Calculated minimum direct gaps are given for 11 crystals that contain selenium. The calculations used PBE+D2 and were run in ABINIT 10.8.3. Geometry relaxation had been carried out with PBE+D3(BJ) and was not repeated here. Mean atomic masses in the table are derived from the formulae, not from the calculations.

```
crystal,structure,minimum direct gap (eV),mean atomic mass (u)
Ga2TeSe,R3m,0.3,87
AsPTe2Se,R3m,0.3,88
ScAsTe2Se,R3m,0.4,91
In3Se2S,Cm,0.4,89
Ga4TeSe2S,P3m1,0.6,75
Mo3Se2S4,P1,1.0,64
Ga3Se2S,Cm,1.0,67
Al2TeSe,R3m,1.2,65
Al3Se2S,Cm,1.4,45
MoSe2,P6_3/mmc,1.5,85
Na4SrSe2F2,P4/mmm,1.5,42
```

Going down the group with the other elements unchanged (Al3Se2S 1.4 eV, Ga3Se2S 1.0 eV, In3Se2S 0.4 eV), the minimum direct gap decreases at each step. A higher mean atomic mass mostly goes with a smaller minimum direct gap in this set. MoSe2 and Mo3Se2S4 do not follow this tendency. MoSe2 has the higher mean atomic mass (85 u against 64 u), but its minimum direct gap (1.5 eV) is larger than that of Mo3Se2S4 (1.0 eV). The same inconsistency appears for ScAsTe2Se relative to Ga2TeSe. ScAsTe2Se has the higher mean atomic mass (91 u vs. 87 u), whereas its minimum direct gap is larger (0.4 eV vs. 0.3 eV). Averaged over the 5 crystals that contain tellurium, the minimum direct gap is 0.6 eV, against 1.1 eV for the remaining crystals.